### Density of states near the Fermi level and work function of films that contain palladium

Listed are 8 films that contain palladium. For each, density of states near the Fermi level and work function were calculated with PBE, using SIESTA 5.4.2. Input structures: relaxed with LDA.

| crystal | crystal structure | film | DOS within 0.2 eV of the Fermi level (states/eV per atom) | work function (eV) |
|---|---|---|---|---|
| LaGa3Pd(100) | I-4m2 | 8.5 Å | 0.393 | 3.4 |
| HgPd(110) | – | 11 Å, Hg at the surface | 0.355 | 3.9 |
| Al3NiPd(11-20) | P3m1 | 4.1 Å | 0.550 | 4.4 |
| NiPdSiGe(010) | Pmn2_1 | 16.6 Å | 0.390 | 4.6 |
| PdPtSi2(100) | Pmn2_1 | 3.5 Å | 0.637 | 4.8 |
| Co3Pd2PtSeO5(100) | – | 13 Å, Se at the surface | 0.386 | 4.9 |
| Co3Pd2PtSO5(100) | – | 13 Å, S at the surface | 0.360 | 5.1 |
| Co3Pd2PtO6(100) | – | 13 Å, O at the surface | 0.447 | 5.1 |

LaGa3Pd(100) and NiPdSiGe(010) have nearly the same density of states near the Fermi level (0.393 states/eV per atom and 0.390 states/eV per atom) but clearly different work function (3.4 eV and 4.6 eV). No clear dependence of work function on density of states near the Fermi level is apparent in these data.